The minimum direct gaps shown for these 14 crystals that contain caesium come from HSE06@PBE calculations run in GPAW 26.7.0. Structural relaxation preceded these calculations and used PBEsol. Unlike the other columns, the mean atomic mass follows directly from the formula.

```
crystal	structure	minimum direct gap (eV)	mean atomic mass (u)
CsPbIBrCl	Pmmm	1.905	116.5
Cs2GePbI6	Fm-3m	1.172	130.7
Cs2PtCl4	P4/mmm	3.619	86.1
Cs2SnPbBr3Cl3	Pmmm	1.347	93.8
Cs2TeI3Br3	R3m	2.619	112.6
CsKClF	P4/mmm	6.298	56.6
CsHfTlF6	P3m1	7.300	70.0
CsN3	P4/mmm	5.111	43.7
CsF	rock salt	7.712	76.0
Cs2Tl2I3Cl3	R3m	1.672	116.2
CsHgF3	cubic perovskite	5.045	78.1
CsAsF6	R-3m	7.679	40.2
CsCl	CsCl type	6.643	84.2
Cs2AlInBr4Cl2	I4/mmm	3.350	79.8
```

The largest minimum direct gap is found for CsF and the smallest for Cs2GePbI6, with 7.712 eV and 1.172 eV. In most cases, a crystal with a larger minimum direct gap has a lower mean atomic mass. Compared with CsN3, CsF has the larger minimum direct gap (7.712 eV against 5.111 eV) and still the higher mean atomic mass (76.0 u against 43.7 u). For the 5 crystals that contain fluorine, the mean minimum direct gap comes to 6.807 eV. For the others it comes to 3.049 eV.